# Table: band gaps for crystals of two elements

This page gives calculated band gaps for 10 crystals of two elements. The calculations were done in GPAW at the TASK level. These calculations start from structures that had already been relaxed with PBE. The mean atomic mass column is taken from the formula rather than from the calculations.

| crystal | structure | mean atomic mass (u) | band gap (eV) |
|---|---|---|---|
| CsBr | CsCl type | 106.4 | 7.23 |
| CaTe2 | Pa-3 | 98.4 | 2.46 |
| BeTe2 | Pa-3 | 88.1 | 0.27 |
| PbF2 | fluorite | 81.7 | 6.34 |
| InN | wurtzite | 64.4 | 0.37 |
| SnS2 | Pa-3 | 60.9 | 0.00 |
| WO3 | ReO3 type | 58.0 | 1.23 |
| CdF2 | fluorite | 50.1 | 5.19 |
| GaN | NiAs type | 41.9 | 2.17 |
| ZrO2 | I4_1/amd | 41.1 | 5.15 |

In this table the mean atomic mass and the band gap do not seem to be related in any clear way. GaN and ZrO2 have nearly the same mean atomic mass (41.9 u and 41.1 u), but clearly different band gaps (2.17 eV and 5.15 eV).